# Data for point defects in crystals that contain copper: calculated change in volume per atom and distance to the site's neighbours

Listed here are 16 point defects in crystals that contain copper with their change in volume per atom and distance to the site's neighbours. These are calculated values, obtained with r2SCAN in VASP, not measurements.

```
crystal     crystal structure                      defect  change in volume (%)  mean distance to neighbours (Å)
Cu3AsSe4                I-42m  Bi-doped, cell of 32 atoms                 2.318                             2.72
KCu4S3                 P4/mmm   C-doped, cell of 32 atoms                −0.850                             1.90
LaCu2Sn2               P4/nmm                    12.5% Sb                −0.077                             2.61
CuAg                     R-3m  Cd-doped, cell of 32 atoms                 1.800                             2.84
Cu3SbS4                 I-42m  Pd-doped, cell of 32 atoms                 0.919                             2.36
CuCSN                     R3m                      25% Cd                14.454                             2.31
TiAlCu2               Heusler                     12.5% V                −0.268                             2.60
Cu2O                    Pn-3m                     12.5% N                −0.409                             1.80
AlInCu2O4                R-3m  Ge-doped, cell of 32 atoms                 2.570                             2.09
AlGaCu2O4               P-3m1  Si-doped, cell of 32 atoms                −0.942                             1.82
SrCu2As2                P-3m1                     16.7% S                −1.376                             2.46
CuO               zinc blende                     12.5% N                −0.777                             1.85
SrCuP                P6_3/mmc  Se-doped, cell of 24 atoms                 1.322                             2.56
Be2GaCuSe4              I-42m  Co-doped, cell of 32 atoms                −0.004                             2.38
Al2CuIr                P4/mmm                    6.25% Zn                −0.002                             2.61
Li6AlCu                 P-6m2                    8.33% Ag                −2.789                             2.80
```

Sorting the table by the change in volume per atom leaves the distance to the site's neighbours without any clear pattern. Of the crystals listed, 4 contain oxygen. Their mean distance to the site's neighbours is 1.89 Å, while that of the others is 2.51 Å. Among these crystals the distance to the site's neighbours is largest for Cd-doped CuAg and smallest for Cu2O with 12.5% N, with values of 2.84 Å and 1.80 Å.